The table covers 16 crystals of space group R3m. Each row gives the bulk modulus and formation energy as calculated with PBE+D3 in SIESTA 5.4.2.

```
crystal      bulk modulus (GPa)  formation energy (eV/atom)
MgGeN2                   118.36                      −0.576
Al2PN                    112.96                      −0.766
MgSnN2                   109.11                      −0.444
Al5As3P2                  75.75                      −0.558
Al2AsP                    75.75                      −0.565
MgHgS2                    59.07                      −0.946
GaIn4As2P3                58.67                      −0.250
MgZnSe2                   57.01                      −0.953
Al2GaIn2Sb5               47.14                      −0.137
BaCaCl2F2                 45.67                      −3.436
BiSbTe2Se                 42.58                      −0.245
Sb2TeSeS                  38.66                      −0.260
GaInS2                    31.18                      −0.685
NaAgBrCl                  30.31                      −1.242
GaInSe2                   30.17                      −0.576
K4ZnAsP                   17.70                      −0.470
```

BaCaCl2F2 sits at the low end with a formation energy of −3.436 eV/atom, and Al2GaIn2Sb5 at the high end with −0.137 eV/atom. In this table the bulk modulus and the formation energy show no clear relation.